Calculated Fermi velocity and density of states near the Fermi level of crystals that contain sulfur

Calculations with r2SCAN in GPAW supplied the Fermi velocity and density of states near the Fermi level of the 14 crystals that contain sulfur shown in the table. The geometries used here come from an earlier relaxation with PBE+D3(BJ). Mean atomic masses in the table follow from the formulas and are not outputs of the calculations.

| crystal | structure | mean Fermi velocity (×10⁵ m/s) | mean atomic mass (u) | DOS within 0.2 eV of the Fermi level (states/eV per atom) |
|---|---|---|---|---|
| NbTeS | R3m | 2.3 | 84.19 | 0.927 |
| NbSeS | R3m | 2.3 | 67.98 | 0.868 |
| NbS2 | R3m | 2.4 | 52.34 | 0.847 |
| TaS2 | R3m | 2.8 | 81.69 | 0.707 |
| VS2 | CdI2 type | 3.4 | 38.35 | 0.674 |
| ReSeS | R3m | 3.6 | 99.08 | 0.670 |
| Cu2TeS | P4mm | 4.6 | 71.69 | 0.577 |
| NbS2 | CdI2 type | 4.9 | 52.34 | 0.532 |
| TaS2 | R-3m | 5.6 | 81.69 | 0.461 |
| TaS2 | CdI2 type | 5.7 | 81.69 | 0.454 |
| MoS2 | CdI2 type | 4.1 | 53.36 | 0.374 |
| GaS | NiAs type | 8.0 | 50.89 | 0.283 |
| SnSeS | R3m | 5.1 | 76.58 | 0.274 |
| GaAuSeS | P3m1 | 3.1 | 94.43 | 0.175 |

On the whole, the Fermi velocity falls as the density of states near the Fermi level rises, though the trend admits exceptions. Take NbS2 (CdI2 type) and GaAuSeS. The density of states near the Fermi level of NbS2 (CdI2 type) is higher, 0.532 states/eV per atom against 0.175 states/eV per atom, but its Fermi velocity, 4.9 ×10⁵ m/s, is higher than that of GaAuSeS, 3.1 ×10⁵ m/s. In the series VS2 0.674 states/eV per atom, NbS2 (CdI2 type) 0.532 states/eV per atom, TaS2 (CdI2 type) 0.454 states/eV per atom, where one element moves down its group of the periodic table, the density of states near the Fermi level falls at each step.